### Calculated c-axis thermal expansion coefficient at 300 K and bulk modulus for crystals of space group R-3m

This memo reports c-axis thermal expansion coefficient at 300 K and bulk modulus for 10 crystals of space group R-3m. All values come from PBEsol calculations in Quantum ESPRESSO.

```
crystal	c-axis thermal expansion coefficient at 300 K (×10⁻⁶/K)	bulk modulus (GPa)
CsYTe2	20.4	29.63
Ca2PCl	30.7	38.93
NaYSe2	28.1	41.48
NaInS2	25.0	51.31
SrHgO2	3.2	62.39
CaSi2	13.3	65.46
RbTlO2	18.9	80.72
NaTaN2	18.9	143.74
Al2PN	8.4	150.61
Zr2CO	6.8	216.74
```

At 30.7 ×10⁻⁶/K, the c-axis thermal expansion coefficient at 300 K of Ca2PCl is the largest in the set. SrHgO2 has the smallest, 3.2 ×10⁻⁶/K. A higher bulk modulus usually goes with a smaller c-axis thermal expansion coefficient at 300 K in this set. One exception is NaTaN2 compared with SrHgO2. Its bulk modulus is higher (143.74 GPa against 62.39 GPa), while its c-axis thermal expansion coefficient at 300 K is larger (18.9 ×10⁻⁶/K against 3.2 ×10⁻⁶/K). For the 3 crystals that contain oxygen, the c-axis thermal expansion coefficient at 300 K averages 9.6 ×10⁻⁶/K. The rest average 20.7 ×10⁻⁶/K.